We calculated the maximum atomic spin moment, mean nearest-neighbour distance, formation energy and density of 15 crystals of space group Fm-3m with PBEsol, using VASP. The results are summarized in the table.

| crystal | max. spin moment of an atom (μB) | mean nearest-neighbour distance (Å) | formation energy (eV/atom) | density (g/cm³) |
|---|---|---|---|---|
| Cs3HoBr6 | 3.76 | 3.1170 | −1.94 | 3.864 |
| MnFePt6 | 3.66 | 2.7320 | −0.26 | 18.445 |
| La2ScFeSe6 | 0.90 | 2.5598 | −1.22 | 6.210 |
| MnNi6Sn | 3.25 | 2.5454 | −0.12 | 9.359 |
| CeTl3F6 | 0.70 | 2.4985 | −2.46 | 6.434 |
| Fe3W | 2.49 | 2.4952 | 0.03 | 12.198 |
| Fe3Mo | 2.43 | 2.4896 | 0.05 | 9.209 |
| VFeNi6 | 3.03 | 2.4757 | −0.12 | 8.879 |
| MnFeNi6 | 3.17 | 2.4750 | −0.09 | 8.963 |
| Co7Ni | 1.62 | 2.4474 | 0.01 | 9.437 |
| ZrVCl6 | 2.42 | 2.4129 | −1.49 | 2.571 |
| Cs2LiMnF6 | 3.64 | 2.2016 | −2.69 | 4.799 |
| Ba2RuBiO6 | 1.96 | 2.1900 | −1.93 | 7.510 |
| NiMoPb2O6 | 1.57 | 2.1007 | −1.44 | 9.085 |
| LaAl2FeO6 | 3.77 | 2.0045 | −2.48 | 5.640 |

Of all entries, ZrVCl6 shows the lowest density, 2.571 g/cm³, while MnFePt6 shows the highest, 18.445 g/cm³. As a rule, the formation energy is higher where the density is higher, though the trend is not strict. For MnFePt6 and Fe3Mo, the relation is reversed. The density of MnFePt6 is higher (18.445 g/cm³ against 9.209 g/cm³), but its formation energy is lower (−0.26 eV/atom against 0.05 eV/atom). A similar density does not mean a similar formation energy. For Fe3Mo and NiMoPb2O6, the density is 9.209 g/cm³ and 9.085 g/cm³, while the formation energy is 0.05 eV/atom and −1.44 eV/atom.

Whether every crystal here can be made is beyond what these calculations show. Some of them exist only on paper.